Table of mean nearest-neighbour distance, formation energy, band gap and density for crystals of space group C2/m

This report covers 15 crystals of space group C2/m. For each of them I calculated the mean nearest-neighbour distance, formation energy, band gap and density with LDA in CP2K 2026.2, and the table gives the values.

```
crystal	mean nearest-neighbour distance (Å)	formation energy (eV/atom)	band gap (eV)	density (g/cm³)
CrNiB8	1.7719	-0.05	0.000	4.5
ScAlCu2O4	1.8619	-2.44	2.030	5.0
ScGaCu2O4	1.8726	-2.05	1.408	5.5
ScInCu2O4	1.8904	-1.94	1.095	5.7
Sc5InN6	2.1787	-1.99	0.591	5.3
Y2ScGaN4	2.2318	-1.66	0.421	6.0
CoNi3Si8	2.2803	-0.45	0.000	5.1
Mo2SeS3	2.4032	-1.00	0.626	5.8
Ti2SiGe	2.5691	-0.57	0.000	5.6
MnBiTe3	2.7324	-0.05	0.000	7.4
Sn2TeSe3	2.7378	-0.25	0.000	6.3
Mg3Te2Se	2.8352	-0.91	0.204	4.7
Bi4Te3Se3	2.9394	-0.24	0.000	7.9
CdSnI4	3.0105	-0.88	1.496	5.6
Ga3Tl5	3.0958	0.13	0.000	10.5
```

- I see a general tendency for a higher formation energy to go with a smaller band gap.
- I note an exception in CdSnI4 compared with Sc5InN6: its formation energy is higher (-0.88 eV/atom versus -1.99 eV/atom), while its band gap is larger (1.496 eV versus 0.591 eV).
- Replacing one element by the members below it in its group lowers the band gap at every step: ScAlCu2O4 2.030 eV, ScGaCu2O4 1.408 eV, ScInCu2O4 1.095 eV.
- The 3 crystals that contain copper have a mean band gap of 1.511 eV, while the others average 0.278 eV.